Table of net spin moment per atom and degree of spin polarisation near the Fermi level: crystals that contain nickel

I ran r2SCAN calculations in VASP 6.6.1 for 13 crystals that contain nickel and collected their net spin moment per atom and degree of spin polarisation near the Fermi level in the table below.

| crystal | net moment per atom (μB) | degree of spin polarisation (%) |
|---|---|---|
| Mn4Ga5Ni (P4/mmm) | 1.1 | 2 |
| Ni4Ir5 (I4/mmm) | 0.6 | 3 |
| Al3CoNiPt (Amm2) | 0.2 | 9 |
| Mn2Ni5Pt (P4/mmm) | 1.4 | 25 |
| Mn4Al5Ni (P4/mmm) | 1.1 | 26 |
| MnNiPdPt (P2/m) | 1.3 | 44 |
| Co2NiGe (Heusler) | 0.9 | 52 |
| MnNiSb (half-Heusler) | 1.4 | 56 |
| Ni4PdPt2 (R3m) | 0.6 | 58 |
| FeNiPdPt (P2/m) | 1.2 | 58 |
| FeCoNi (I4mm) | 1.8 | 60 |
| NiPd (P-3m1) | 0.5 | 78 |
| NiO (zinc blende) | 1.0 | 100 |

There is no clear tendency linking net spin moment per atom and degree of spin polarisation near the Fermi level among these entries.